**Computed minimum direct gaps for crystals that contain titanium**

Using Quantum ESPRESSO 7.5, the minimum direct gaps were calculated at the LDA level for 17 crystals that contain titanium, and the values are summarised in the following table. The structures were not relaxed in this step but had already been optimised with PBE. It should be borne in mind that the mean atomic mass is determined by the formula and not by the calculations.

```
crystal             mean atomic mass (u)  minimum direct gap (eV)
Ba2TiSnO6 (Pmm2)                      54                      2.0
ZrTiGe2O6 (Amm2)                      38                      1.6
Ca2ZrTiO6 (Amm2)                      32                      3.3
BaSrHfTiO6 (Pmm2)                     55                      2.5
BaSrTi2O6 (P4/mmm)                    42                      1.9
HfTiSi2O8 (I-4m2)                     34                      2.6
HfTi3O8 (P-4m2)                       38                      2.1
Ba2TiSnO6 (P4mm)                      54                      2.6
TiVO3 (R3c)                           29                      0.4
ZrTiPb2O6 (Amm2)                      65                      2.2
TiO2 (P4_2/mnm)                       27                      1.8
Ba2HfTiO6 (P4/mmm)                    60                      1.9
HfTi3O8 (C2/m)                        38                      1.8
ZrTi3O8 (P-4m2)                       30                      2.1
HfTiO4 (Pmma)                         48                      3.7
CaTi2PbSO5 (Amm2)                     46                      1.7
Ba2TiO4 (I4/mmm)                      55                      1.9
```

Of the crystals considered, HfTiO4 has the largest minimum direct gap, at 3.7 eV, whereas TiVO3, at 0.4 eV, has the smallest. We find no evident correlation between the mean atomic mass and the minimum direct gap across these crystals.

Not all of the crystals listed need be obtainable in practice. Calculations such as these do not address that question, and some of the structures exist only on paper.